Values of ionisation energy and band gap were calculated for 8 films with (100) faces using r2SCAN in VASP and are tabulated here. The calculations use geometries relaxed earlier with PBE.

| crystal | crystal structure | film | ionisation energy (eV) | band gap (eV) |
|---|---|---|---|---|
| KClO3(100) | Pnma | 6.9 Å | 6.86 | 6.188 |
| SiGeO4(100) | Cmmm | 12.3 Å | 8.46 | 3.222 |
| Cs2SnCl6(100) | Fm-3m | 11.4 Å | 7.48 | 3.090 |
| SnO2(100) | rutile | 7.2 Å | 8.34 | 1.992 |
| Mg4ZnS5(100) | C2/m | 15.9 Å | 5.19 | 1.691 |
| Si3GeC2(100) | Imm2 | 9.7 Å | 5.47 | 0.684 |
| Pd2TeSe3(100) | P2_1 | 12.1 Å | 4.98 | 0.614 |
| AgInTe2(100) | P-42_1m | 11.0 Å | 5.32 | 0.578 |

Crystals with a larger band gap tend to have a higher ionisation energy as well, though not without exception. One exception is KClO3(100) compared with SnO2(100). Its band gap of 6.188 eV exceeds the 1.992 eV of SnO2(100), while its ionisation energy of 6.86 eV is lower than the 8.34 eV of SnO2(100).